### Crystals that contain aluminium, calculated Young's modulus and elastic constant C11

This page collects calculated Young's modulus and elastic constant C11 for 16 crystals that contain aluminium. The calculations were carried out in MACE at the MACE-MPA-0 level.

| crystal | Young's modulus (GPa) | C11 (GPa) |
|---|---|---|
| ThAl3 (P6_3/mmc) | 111 | 135 |
| AlGaIn2Sb4 (R3m) | 53 | 77 |
| Al3CoCu3 (R3m) | 117 | 169 |
| AlCoCu2 (P4mm) | 141 | 167 |
| Lu4ScAl2GaO12 (R3) | 211 | 314 |
| TiAl (P4/mmm) | 179 | 227 |
| Al6GaAs6P (R3m) | 96 | 142 |
| AlNi6Sn2 (P-62m) | 124 | 225 |
| AlGa3Sb2As2 (R3m) | 67 | 92 |
| Al3InO6 (R3) | 277 | 383 |
| Ti4AlInN2 (P-6m2) | 239 | 273 |
| HfTaAl4C5 (R3m) | 299 | 419 |
| AlInCu2O5 (P6_3/mmc) | 81 | 190 |
| Al8Sb4As3P (R3m) | 74 | 104 |
| Ti4Al3C6 (P6_3/mmc) | 347 | 436 |
| Al2CuO4 (spinel) | 185 | 241 |

Crystals with a higher Young's modulus tend to have a higher elastic constant C11 as well. This does not hold for every pair. ThAl3 has a higher Young's modulus than AlInCu2O5 (111 GPa against 81 GPa), but a lower elastic constant C11 (135 GPa against 190 GPa). A mean Young's modulus of 65 GPa is found for the 3 crystals that contain antimony, compared with 185 GPa for the rest. The highest Young's modulus in the table is found for Ti4Al3C6 (347 GPa), the lowest for AlGaIn2Sb4 (53 GPa).